Calculated electron affinity and ionisation energy of films with (11-20) faces

For 19 films with (11-20) faces, electron affinity and ionisation energy were computed at the PBEsol+D3(BJ) level using GPAW 26.7.0 and are summarized in the table. The calculations used structures relaxed at the PBE level.

| crystal | crystal structure | film | electron affinity (eV) | ionisation energy (eV) |
|---|---|---|---|---|
| AlH3(11-20) | R-3c | 9.0 Å | 4.7 | 6.5 |
| MgZnSeS(11-20) | P3m1 | 4.1 Å | 3.2 | 6.4 |
| Zn2SeS(11-20) | P3m1 | 4.0 Å | 3.1 | 6.1 |
| GaAlN2(11-20) | P3m1 | 9.5 Å | 3.6 | 5.9 |
| AlP(11-20) | wurtzite | 7.8 Å | 4.0 | 5.9 |
| CdSe(11-20) | NiAs type | 10.2 Å | 4.9 | 5.6 |
| GaP(11-20) | wurtzite | 7.8 Å | 3.8 | 5.5 |
| GaInP2(11-20) | R3m | 6.1 Å | 4.8 | 5.4 |
| HgGeAsN(11-20) | P3m1 | 3.9 Å | 3.6 | 5.2 |
| HgZnTe2(11-20) | R3m | 9.0 Å | 4.1 | 5.1 |
| In2AsP(11-20) | R3m | 6.4 Å | 4.5 | 5.1 |
| In2SbAs(11-20) | P3m1 | 9.0 Å | 4.1 | 4.9 |
| GaInSb2(11-20) | P3m1 | 9.1 Å | 3.9 | 4.8 |
| GaInSbAs(11-20) | R3m | 8.8 Å | 4.0 | 4.8 |
| AlBAs2(11-20) | R3m | 13.0 Å | 4.5 | 4.7 |
| Sb(11-20) | R-3m | 6.6 Å | 4.3 | 4.6 |
| Si2GeC(11-20) | P3m1 | 6.9 Å | 4.4 | 4.5 |
| CaAl2Ge2(11-20) | P-3m1 | 8.4 Å | 3.5 | 3.9 |
| Cs2HF(11-20) | R-3m | 4.4 Å | 0.6 | 3.1 |

Electron affinity varies independently of ionisation energy across the listed crystals, as far as the table shows. Among the listed crystals, electron affinity is largest for CdSe(11-20) (4.9 eV) and smallest for Cs2HF(11-20) (0.6 eV).